Crystals of space group Pmmm: volume per atom and formation energy

I ran SevenNet-0 calculations in SevenNet 0.13.0 on 10 crystals of space group Pmmm, and the table below collects their volume per atom and formation energy. The mean atomic mass is not a calculated result. It follows directly from the formula.

| crystal | volume per atom (Å³) | mean atomic mass (u) | formation energy (eV/atom) |
|---|---|---|---|
| Ce4CdCu2Au | 23.0 | 124.6 | -0.22 |
| AlCuRh | 16.1 | 64.5 | -0.32 |
| Sr3HfF10 | 13.9 | 45.1 | -3.77 |
| Ba2YCu3O7 | 13.7 | 51.2 | -1.85 |
| MnGaNiRh | 13.4 | 71.6 | -0.36 |
| CoNiW2 | 13.3 | 121.3 | -0.01 |
| Fe2CoNi4Pt | 11.7 | 75.1 | -0.04 |
| HfSiSn2O8 | 11.5 | 47.7 | -2.26 |
| ZrSiGe2O8 | 10.3 | 32.7 | -2.17 |
| TiGe3O8 | 10.0 | 32.8 | -2.00 |

The highest formation energy in the table belongs to CoNiW2, at -0.01 eV/atom, and the lowest to Sr3HfF10, at -3.77 eV/atom. Crystals with a higher mean atomic mass mostly have a higher formation energy as well, though not in every case. Compare Sr3HfF10 with ZrSiGe2O8: Sr3HfF10 has the higher mean atomic mass (45.1 u versus 32.7 u), but a formation energy (-3.77 eV/atom) that is lower than that of ZrSiGe2O8 (-2.17 eV/atom).